The 9 crystals of two elements in this table are compared by minimum direct gaps. The calculations used sX-LDA and were run in VASP 6.6.1. Structural relaxation preceded the calculations and was done with HSE06. No calculation is involved in the mean atomic mass, which follows from the composition given by the formula.

```
crystal	mean atomic mass (u)	minimum direct gap (eV)
SiO2 (P4_12_12)	20	7.10
HfO2 (P2_1/c)	70	5.31
ZnO (rock salt)	41	3.80
TlCl (rock salt)	120	2.78
SnS2 (I-42d)	61	2.64
Mg3N2 (R-3c)	20	1.89
CdS (wurtzite)	72	1.76
Al2Ru (Fddd)	52	1.41
In2S3 (R-3c)	65	1.25
```

The minimum direct gap ranges from 1.25 eV for In2S3 to 7.10 eV for SiO2. The table shows no clear relation between minimum direct gap and mean atomic mass. The 3 crystals that contain oxygen have a mean minimum direct gap of 5.40 eV. For the others the mean is 1.96 eV.